The table lists 12 arsenic-doped crystals with their change in volume per atom and substitution energy, calculated with PBE+D3(BJ) in VASP.

| crystal | crystal structure | defect | change in volume (%) | substitution energy (eV) |
|---|---|---|---|---|
| Pt2TeSe2S | P3m1 | As-doped, cell of 24 atoms | 0.64 | 0.10 |
| Al4Se3S | P3m1 | As-doped, cell of 32 atoms | 0.03 | 2.21 |
| WMoS4 | P-6m2 | As-doped, cell of 24 atoms | -0.22 | 2.16 |
| Sb2S3 | R-3m | As-doped, −0.5% biaxial strain in the (0001) plane, cell of 35 atoms | -0.50 | 1.33 |
| WSeS | P-3m1 | As-doped, +1.5% biaxial strain in the (0001) plane, cell of 24 atoms | -0.60 | 1.96 |
| WS2 | P6_3/mmc | As-doped, +3% biaxial strain in the (0001) plane, cell of 24 atoms | -0.62 | 1.96 |
| ZrHf2Se4S2 | P3m1 | As-doped, cell of 36 atoms | -1.17 | 2.00 |
| HfSe2 | CdI2 type | As-doped, −0.75% biaxial strain in the (0001) plane, cell of 27 atoms | -1.18 | 1.94 |
| MoS2 | P6_3/mmc | As-doped, +0.75% biaxial strain in the (0001) plane, cell of 24 atoms | -1.20 | 1.93 |
| ZrTiS4 | P-3m1 | As-doped, cell of 24 atoms | -1.43 | 2.47 |
| BiSb3Te6 | R3m | As-doped, cell of 30 atoms | -1.97 | 0.60 |
| PtSnSe2S2 | Pm | As-doped, cell of 24 atoms | -2.75 | 0.67 |

The change in volume per atom ranges from -2.75 % for As-doped PtSnSe2S2 to 0.64 % for As-doped Pt2TeSe2S. The substitution energy and the change in volume per atom vary here without a clear connection. Defect energies are given for neutral defects, with atoms exchanged with the pure elements.